Maximum zone-centre phonon frequency without LO shift and entropy at 298 K across crystals that contain nitrogen

Below are 12 crystals that contain nitrogen. For each, maximum zone-centre phonon frequency without LO shift and entropy at 298 K were computed with PBEsol in Quantum ESPRESSO.

| crystal | max. phonon at Γ, no LO shift (cm⁻¹) | entropy at 298 K (J/(K·mol of atoms)) |
|---|---|---|
| La3InN (Pm-3m) | 313.41 | 41.42 |
| LiPN2 (I-42d) | 1037.41 | 10.06 |
| GaInN2 (R-3m) | 563.14 | 22.24 |
| Hf4CN3 (Pm-3m) | 586.89 | 20.96 |
| AlIn2N3 (P-3m1) | 605.33 | 20.11 |
| Al2GaN3 (P3m1) | 774.31 | 12.38 |
| In2AsN (P-4m2) | 403.10 | 32.77 |
| CdGeN2 (R3m) | 814.41 | 22.30 |
| GaAlN2 (R-3m) | 683.93 | 14.68 |
| Sc2AlN3 (P-3m1) | 699.48 | 14.00 |
| Zr3HfN4 (Pm-3m) | 510.59 | 19.66 |
| GaAlN2 (P-4m2) | 688.34 | 13.41 |

LiPN2 has the highest maximum zone-centre phonon frequency without LO shift in the table, 1037.41 cm⁻¹. La3InN has the lowest maximum zone-centre phonon frequency without LO shift, 313.41 cm⁻¹. Crystals with a higher maximum zone-centre phonon frequency without LO shift tend to have a lower entropy at 298 K.

CdGeN2 and GaAlN2 (R-3m) go against this. CdGeN2 has the higher maximum zone-centre phonon frequency without LO shift (814.41 cm⁻¹ against 683.93 cm⁻¹) but the higher entropy at 298 K (22.30 J/(K·mol of atoms) against 14.68 J/(K·mol of atoms)). The 4 crystals that contain indium have a mean maximum zone-centre phonon frequency without LO shift of 471.25 cm⁻¹. The others average 724.42 cm⁻¹.